The following table gives the distance to the site's neighbours, maximum gap near the Fermi level and change in volume per atom of 16 point defects in crystals that contain oxygen, as calculated in VASP 6.6.1 with PBEsol.

| crystal | crystal structure | defect | mean distance to neighbours (Å) | max. gap near the Fermi level (eV) | change in volume (%) |
|---|---|---|---|---|---|
| Si3SnO8 | C2 | In-doped, cell of 24 atoms | 2.013 | 3.15 | 7.3 |
| LaTiNO2 | I2_12_12_1 | 12.5% Cl | 2.321 | 1.32 | 6.3 |
| Hg6Si2O7 | C2/m | Bi-doped, cell of 30 atoms | 2.097 | 1.14 | 6.0 |
| LiNbO2 | P6_3/mmc | Ca-doped, cell of 32 atoms | 2.219 | 1.63 | 3.7 |
| Nb4Ag2O11 | R3c | Cl-doped, cell of 34 atoms | 2.580 | 2.01 | 3.6 |
| Al4CdO7 | C2/c | 6.25% Hg | 2.176 | 2.33 | 2.1 |
| SiO2 | rutile | 6.25% H | 1.842 | 3.95 | 1.9 |
| MgZnO2 | R-3m | Ga-doped, cell of 32 atoms | 2.070 | 1.91 | 1.5 |
| MgZn2O3 | Cm | 8.33% Ga | 1.886 | 1.26 | 0.7 |
| Li2Ta2PbO7 | I4/mmm | Zn-doped, cell of 24 atoms | 2.009 | 2.47 | 0.6 |
| BaSrTi2O6 | P4mm | N-doped, cell of 30 atoms | 1.979 | 0.97 | 0.6 |
| BaO2 | I4/mmm | K-doped, cell of 24 atoms | 2.790 | 2.18 | 0.2 |
| Li4H8Br3ClO4 | Pm | 12.5% Ni | 2.029 | 0.49 | -0.2 |
| SiBi12O20 | I23 | H-doped, cell of 33 atoms | 2.229 | 2.13 | -0.6 |
| GaInO3 | R32 | Al-doped, cell of 40 atoms | 1.962 | 1.70 | -0.7 |
| YAlO3 | R32 | 25% Ti | 2.076 | 2.83 | -4.8 |

The largest maximum gap near the Fermi level in the table belongs to SiO2 with 6.25% H (3.95 eV), and the smallest belongs to Li4H8Br3ClO4 with 12.5% Ni (0.49 eV). Knowing the distance to the site's neighbours of a crystal in this table says little about its maximum gap near the Fermi level.

The mean maximum gap near the Fermi level is 2.59 eV for the 4 crystals that contain silicon, and 1.76 eV for all the others. Zn-doped Li2Ta2PbO7 and Li4H8Br3ClO4 with 12.5% Ni have nearly the same distance to the site's neighbours (2.009 Å and 2.029 Å), yet their values of maximum gap near the Fermi level differ clearly: 2.47 eV and 0.49 eV.